We calculate the minimum direct gaps of 11 crystals of space group Imm2 that contain tellurium. We use LAK and run the calculations in VASP 6.6.1. The table below shows the results. All structures are first relaxed with PBEsol. Only then do we compute the values. The mean atomic mass is not a calculated result. It follows from the formula alone.

```
crystal      mean atomic mass (u)  minimum direct gap (eV)
Mg3TeSeS                       52                    3.011
MgZn2Te3                       90                    2.443
Zn5TeSeS3                      63                    2.106
Zn3TeSeS                       72                    2.026
Cd3Te2Se                      112                    1.332
MgZnHgTe3                     112                    1.317
Cd3TeSeS                       96                    1.272
Mg2Hg3Te5                     129                    0.825
SnPb2TeSe2                    136                    0.455
SnPb2TeS2                     121                    0.423
Cd2Hg3Te4Se                   142                    0.150
```

As a rule, a larger minimum direct gap comes with a lower mean atomic mass. The rule is a tendency, not a law. An exception is Cd3Te2Se against Cd3TeSeS. Its minimum direct gap is larger (1.332 eV against 1.272 eV), yet its mean atomic mass is higher (112 u against 96 u). The minimum direct gap of Mg3TeSeS is 3.011 eV. This is the largest value here. The smallest value belongs to Cd2Hg3Te4Se, at 0.150 eV.